Computed net spin moment per atom and density of states near the Fermi level, crystals that contain selenium

Given: the net spin moment per atom and density of states near the Fermi level of 17 crystals that contain selenium, as calculated with PBE+D3(BJ) in the unnamed plane-wave code.

| crystal | structure | net moment per atom (μB) | DOS within 0.2 eV of the Fermi level (states/eV per atom) |
|---|---|---|---|
| TaReSeS3 | P3m1 | 0.0 | 0.70 |
| TaReSe3S | P3m1 | 0.0 | 0.71 |
| ReWSe4 | P-6m2 | 0.1 | 0.55 |
| Re2TeSe3 | P3m1 | 0.1 | 0.80 |
| ReTeSe | P-6m2 | 0.1 | 0.85 |
| VSn2Se3S3 | P3m1 | 0.1 | 0.36 |
| VCoSe2S2 | P-6m2 | 0.1 | 0.56 |
| VAsSe2S2 | P3m1 | 0.1 | 0.40 |
| VInSe2S2 | P3m1 | 0.1 | 0.58 |
| VPSe2S2 | P3m1 | 0.1 | 0.38 |
| VBiSe2S2 | P3m1 | 0.1 | 0.55 |
| VWSe4 | P-6m2 | 0.1 | 0.26 |
| NbVSe2S2 | P3m1 | 0.1 | 0.64 |
| VBiSe4 | P-6m2 | 0.2 | 0.54 |
| VMnSe2S2 | P-6m2 | 0.3 | 0.59 |
| FeSe2 | CdI2 type | 0.5 | 0.99 |
| FeSe2 | P6_3/mmc | 0.6 | 0.55 |

- At 0.99 states/eV per atom, the density of states near the Fermi level of FeSe2 (CdI2 type) is the highest. At 0.26 states/eV per atom, that of VWSe4 is the lowest.
- Across this table, density of states near the Fermi level and net spin moment per atom vary without a clear connection.
- The density of states near the Fermi level of VCoSe2S2, 0.56 states/eV per atom, is close to that of FeSe2 (P6_3/mmc), 0.55 states/eV per atom. The net spin moment per atom is not: 0.1 μB for VCoSe2S2, 0.6 μB for FeSe2 (P6_3/mmc).

Calculations of this kind do not show whether all of these crystals can be made, and some exist only on paper.